Values of ionisation energy, minimum direct gap and surface energy for films that contain zinc

The table lists the ionisation energy, minimum direct gap and surface energy of 6 films that contain zinc, calculated with PBE+D3(BJ) in SIESTA.

```
crystal         crystal structure   film  ionisation energy (eV)  minimum direct gap (eV)  surface energy (J/m²)
CdZnS2(11-20)                 R3m  6.0 Å                    5.94                      2.2                    0.6
ZnHgSeS(11-20)               P3m1  6.2 Å                    5.92                      1.9                    0.5
ZnSe(10-10)              wurtzite  6.9 Å                    5.71                      2.1                    0.6
ZnCdO2(11-20)                 R3m  5.0 Å                    5.48                      1.2                    1.1
ZnCdTe2(11-20)                R3m  9.0 Å                    5.23                      1.8                    0.4
MgZnO2(10-10)                R-3m  3.5 Å                    5.11                      1.5                    2.1
```

A larger minimum direct gap mostly goes with a higher ionisation energy in these crystals. The trend does not hold for ZnSe(10-10) relative to ZnHgSeS(11-20): minimum direct gap 2.1 eV against 1.9 eV, ionisation energy 5.71 eV against 5.92 eV. The crystal with the larger minimum direct gap thus has the lower ionisation energy. The ionisation energy ranges from 5.11 eV for MgZnO2(10-10) to 5.94 eV for CdZnS2(11-20).